## Calculated mean nearest-neighbour distance and formation energy for crystals of space group Im-3m

Calculations with PBEsol in GPAW 26.7.0 gave the mean nearest-neighbour distance and formation energy listed here. The table holds 16 crystals of space group Im-3m. Mean atomic mass comes from the formula alone. No calculation is needed.

```
crystal	mean nearest-neighbour distance (Å)	mean atomic mass (u)	formation energy (eV/atom)
Al4Co3Ni	2.461	42.93	-0.611
AgS3	2.553	51.01	0.128
Ti3AlCu4	2.614	53.10	-0.113
Ti3Ni5	2.516	54.63	-0.315
Ti4Co7Ge6	2.439	61.16	-0.591
Zn4Ni	2.354	64.04	-0.018
Li3ZnAg4	2.686	64.71	-0.184
Cs4SnPb3F12	2.574	75.00	-2.470
AgSe3	2.734	86.20	-0.012
Cs4Sn3PbBr12	3.122	102.69	-1.376
VRh12Sb3	2.695	103.20	-0.294
Cs4SnPb3Br12	3.152	111.54	-1.400
AgTe3	3.003	122.67	0.001
Ta3In5	2.943	139.62	0.406
Mn3FeIr12	2.662	157.96	-0.113
RuW7	2.717	173.49	0.088
```

Sort the crystals by mean nearest-neighbour distance. The mean atomic mass then mostly rises along the list. So a larger mean nearest-neighbour distance tends to go with a higher mean atomic mass. The tendency does not hold for Cs4Sn3PbBr12 and Mn3FeIr12. The mean nearest-neighbour distance is 3.122 Å for Cs4Sn3PbBr12 and 2.662 Å for Mn3FeIr12. The mean atomic mass is 102.69 u for Cs4Sn3PbBr12 and 157.96 u for Mn3FeIr12, so lower for Cs4Sn3PbBr12. Compare AgSe3 and RuW7. The mean nearest-neighbour distance is almost equal (2.734 Å, 2.717 Å). The mean atomic mass is not (86.20 u, 173.49 u). The mean nearest-neighbour distance ranges from 2.354 Å for Zn4Ni to 3.152 Å for Cs4SnPb3Br12. Going down a group gives this series: AgS3 2.553 Å, AgSe3 2.734 Å, AgTe3 3.003 Å. Each step increases the mean nearest-neighbour distance.